Listed here are defect formation energy and maximum gap near the Fermi level for 16 point defects in crystals that contain sulfur. They were obtained from calculations with GPAW at the r2SCAN level.

```
crystal	crystal structure	defect	defect formation energy (eV)	max. gap near the Fermi level (eV)
CdZnS2	P-4m2	Zn-on-Cd antisite, cell of 32 atoms	-0.32	1.92
Sr4Se3S	Pm-3m	S-on-Se antisite, cell of 32 atoms	-0.21	2.77
Cd6TeSe3S2	Pm	S-on-Se antisite (site 3 of 3), cell of 24 atoms	-0.08	0.77
Pb4Te2SeS	Pmm2	S-on-Se antisite, cell of 32 atoms	0.07	0.65
Mg2BeSeS2	P3m1	Se-on-S antisite (next to 3 Be and 1 Mg), cell of 24 atoms	0.16	3.07
TiSn3SeS7	–	Se-on-S antisite (site 3 of 5), sheet, cell of 36 atoms	0.20	0.81
MgCdSeS	P3m1	Se-on-S antisite, cell of 36 atoms	0.27	1.97
Ge4Te3S	Pm	Ge vacancy (next to 1 S and 5 Te), cell of 31 atoms	0.38	0.31
AlGaS3	Cm	Al interstitial, cell of 31 atoms	1.22	0.81
ReSeS	F-43m	H interstitial, cell of 25 atoms	1.26	0.47
Li2S	antifluorite	Li vacancy, cell of 47 atoms	1.39	3.95
Cd3Hg3Se5S	P3m1	S-on-Hg antisite (site 2 of 3), cell of 36 atoms	2.29	0.61
KAuS	Cmcm	Au interstitial, cell of 25 atoms	2.52	1.42
Cd2SeS	Cm	S vacancy (site 1 of 3), cell of 35 atoms	3.15	1.59
Sn2SeS3	Imm2	Sn vacancy (next to 4 S and 2 Se), cell of 23 atoms	4.04	0.39
ZnS	wurtzite	Zn interstitial, cell of 37 atoms	5.46	1.63
```

The maximum gap near the Fermi level and the defect formation energy show no consistent trend with respect to each other here. The Li vacancy in Li2S has the largest maximum gap near the Fermi level in this set (3.95 eV). The smallest value is that of the Ge vacancy in Ge4Te3S (0.31 eV). The mean maximum gap near the Fermi level is 0.58 eV over the 3 crystals that contain tellurium and 1.65 eV over all other entries.